Calculated change in volume per atom, distance to the site's neighbours and density of states near the Fermi level of point defects in crystals that contain nitrogen

Calculations with PBEsol, carried out in VASP, give the change in volume per atom, distance to the site's neighbours and density of states near the Fermi level of the 14 point defects in crystals that contain nitrogen listed below.

| crystal | crystal structure | defect | change in volume (%) | mean distance to neighbours (Å) | DOS within 0.4 eV of the Fermi level (states/eV per atom) |
|---|---|---|---|---|---|
| TaWN2 | P-6m2 | C-doped, cell of 36 atoms | 0.2 | 2.197 | 0.37 |
| W3Mo5N8 | P3m1 | 4.17% O | 0.2 | 2.219 | 0.41 |
| YSc2N3 | P-3m1 | Hf-doped, cell of 36 atoms | -1.4 | 2.233 | 0.07 |
| Hf2CN | C2/m | Ta-doped, cell of 32 atoms | -0.6 | 2.246 | 0.23 |
| ZrN | Cmcm | 6.25% C, −1.5% biaxial strain in the (11-20) plane | 0.3 | 2.263 | 0.25 |
| ZrHf2TiN4 | Cmmm | 6.25% O | 0.0 | 2.286 | 0.35 |
| InBSbN | P3m1 | Sn-doped, −1.2% biaxial strain in the (0001) plane, cell of 36 atoms | 0.3 | 2.296 | 0.15 |
| Zr2CN | R-3m | 14.3% B | 0.8 | 2.337 | 0.25 |
| ZrHfCN | R3m | O-doped, cell of 28 atoms | 0.1 | 2.350 | 0.24 |
| TiN | rock salt | Cl-doped, cell of 32 atoms | 4.0 | 2.365 | 0.40 |
| TaNbN | P3m1 | Se-doped, cell of 27 atoms | 3.9 | 2.448 | 0.48 |
| Hf4N3 | I4/mmm | 5% Bi | 2.4 | 2.610 | 0.44 |
| Zr3N2 | R-3c | 16.7% Pb | 6.0 | 2.683 | 0.41 |
| Hf3CN2 | P-3m1 | 16.7% Pb | 10.6 | 2.856 | 0.18 |

- On the whole, a larger change in volume per atom goes with a larger distance to the site's neighbours in this table.
- An exception to the tendency is found in ZrN with 6.25% C and O-doped ZrHfCN, where the change in volume per atom is larger for ZrN with 6.25% C (0.3 % versus 0.1 %) while the distance to the site's neighbours of ZrN with 6.25% C is smaller (2.263 Å versus 2.350 Å).
- The distance to the site's neighbours spans from 2.197 Å for C-doped TaWN2 up to 2.856 Å for Hf3CN2 with 16.7% Pb.